For 10 crystals of space group F-43m that contain oxygen, the minimum optical phonon frequency, lattice parameter a and maximum zone-centre phonon frequency without LO shift were calculated with SevenNet-l3i5, using SevenNet 0.13.0, and are summarised in the table. Unlike the other values, the mean atomic mass was not calculated but taken from the formula.

| crystal | min. optical phonon at Γ (cm⁻¹) | a (Å) | mean atomic mass (u) | max. phonon at Γ, no LO shift (cm⁻¹) |
|---|---|---|---|---|
| TiSiO4 | 30.25 | 7.96 | 23 | 1031 |
| ZrSiO4 | 52.36 | 8.33 | 31 | 1033 |
| CdFe5O8 | 105.44 | 8.74 | 37 | 638 |
| CsClO4 | 27.81 | 8.08 | 39 | 1002 |
| HfSiO4 | 39.34 | 8.25 | 45 | 1053 |
| MgZnIn4O8 | 77.78 | 9.06 | 48 | 559 |
| Cd4SiSnO8 | 50.23 | 9.09 | 52 | 733 |
| CaNdTaZnO6 | -257.21 | 8.00 | 53 | 845 |
| CaTiPbBiO6 | -214.03 | 8.30 | 60 | 715 |
| NdTaZnPbO6 | -240.67 | 8.08 | 69 | 813 |

Crystals with a larger lattice parameter a tend to have a higher minimum optical phonon frequency as well, though not without exceptions. One departure from this is found for NdTaZnPbO6 compared with TiSiO4. The lattice parameter a is larger for NdTaZnPbO6 (8.08 Å against 7.96 Å), but the minimum optical phonon frequency is lower (-240.67 cm⁻¹ against 30.25 cm⁻¹). For TiSiO4 (7.96 Å) and CaNdTaZnO6 (8.00 Å), the lattice parameter a is nearly the same, whereas the minimum optical phonon frequency is 30.25 cm⁻¹ for the former and -257.21 cm⁻¹ for the latter. Imaginary phonon frequencies are listed as negative numbers in the table. Their presence means that the structure is not stable in this form. Some of the crystals considered exist only on paper. Calculations of this kind do not settle whether all of them can be made.